Calculated density, mean nearest-neighbour distance and bulk modulus of crystals of space group C2/m

We calculate the density, mean nearest-neighbour distance and bulk modulus of 6 crystals of space group C2/m. We use SevenNet-l3i5 and run the calculations in SevenNet. The table below shows the results.

```
crystal	density (g/cm³)	mean nearest-neighbour distance (Å)	bulk modulus (GPa)
Si6GeSnO16	4.884	1.7992	258.7
Ca2TiTeO6	4.559	2.0757	147.0
Ti2TaNb2N5	8.498	2.1376	300.1
Ca2HfTeO6	5.862	2.1430	139.1
Ca2ZrTeO6	4.716	2.1673	136.8
Na6ZnAlSn	2.271	2.9706	16.6
```

The bulk modulus of Ti2TaNb2N5 is 300.1 GPa. This is the highest value here. The lowest value belongs to Na6ZnAlSn, at 16.6 GPa. The table shows a trend. The mean nearest-neighbour distance is usually smaller in crystals whose bulk modulus is higher.

An exception is Ti2TaNb2N5 against Si6GeSnO16. Its bulk modulus is higher (300.1 GPa against 258.7 GPa), yet its mean nearest-neighbour distance is larger (2.1376 Å against 1.7992 Å). The series Ca2TiTeO6 147.0 GPa, Ca2ZrTeO6 136.8 GPa, Ca2HfTeO6 139.1 GPa changes one element down a group. The bulk modulus rises at some steps and falls at others. These results say nothing about whether each crystal can be made. Some of the crystals exist only on paper.